### Table of effective electron mass and band gap for crystals of space group Cm

The effective electron mass and band gap shown for these 10 crystals of space group Cm come from GLLB-SC calculations run in GPAW 26.7.0. The crystal structures were relaxed with r2SCAN beforehand. Unlike the other columns, the mean atomic mass follows directly from the formula.

```
crystal        electron mass (mₑ)  band gap (eV)  mean atomic mass (u)
Mg3ZnCd2Se3S3                 0.2            3.2                 58.02
ZnCd3HgSe5                    0.1            0.9                 99.81
Ge4SnTe4Se                    0.3            0.8                 99.86
Al3B5N8                       0.4            5.6                 15.44
Cd5PbS6                       0.3            2.1                 80.13
Al3In2BN6                     0.3            2.8                 33.79
Mg5CdSe4S2                    0.3            4.6                 51.16
YScC3N6                       1.1            4.2                 23.09
Ge2TeS                        0.2            0.7                 76.23
BaMgBr2F2                     0.8            7.3                 59.91
```

Of the crystals listed, BaMgBr2F2 has the largest band gap, at 7.3 eV, and Ge2TeS the smallest, at 0.7 eV. A larger band gap mostly goes with a lower mean atomic mass. BaMgBr2F2 has a larger band gap than Al3In2BN6 (7.3 eV against 2.8 eV). Its mean atomic mass, at 59.91 u, is nevertheless higher than the 33.79 u of Al3In2BN6. The tendency also fails for ZnCd3HgSe5 compared with Ge2TeS. Although ZnCd3HgSe5 has a larger band gap, 0.9 eV against 0.7 eV, its mean atomic mass is higher: 99.81 u against 76.23 u. The 3 crystals that contain magnesium have a mean band gap of 5.0 eV. The others average 2.4 eV.